# Table of elastic constant C11, formation energy and elastic constant C12: crystals of space group R3

Listed below are 9 crystals of space group R3 with their elastic constant C11, formation energy and elastic constant C12. All values were calculated with SevenNet-0, using SevenNet.

\begin{tabular}{lrrr}
\hline
crystal & C11 (GPa) & formation energy (eV/atom) & C12 (GPa) \\
\hline
KNaBi2O6 & 118 & -1.21 & 58.52 \\
Al6AsP5 & 132 & -0.62 & 67.27 \\
ScAlBi2O6 & 207 & -2.26 & 98.60 \\
LaScAlBiO6 & 237 & -2.70 & 113.56 \\
La5YO9 & 182 & -3.47 & 117.74 \\
In3SbO6 & 212 & -1.47 & 132.54 \\
Ni3RuSi4 & 219 & -0.54 & 148.44 \\
Sc2AlGa3In2O12 & 295 & -2.33 & 148.89 \\
Ir4Si3Ge & 281 & -0.53 & 205.58 \\
\hline
\end{tabular}

Of the crystals listed, Sc2AlGa3In2O12 has the highest elastic constant C11 (295 GPa). The lowest belongs to KNaBi2O6 (118 GPa). On the whole, the elastic constant C12 is higher where the elastic constant C11 is higher. LaScAlBiO6 goes against this. Its elastic constant C11 is higher than that of In3SbO6 (237 GPa against 212 GPa), yet its elastic constant C12 is lower (113.56 GPa against 132.54 GPa). Mean elastic constant C11: 246 GPa for the 3 crystals that contain scandium, 191 GPa for the rest.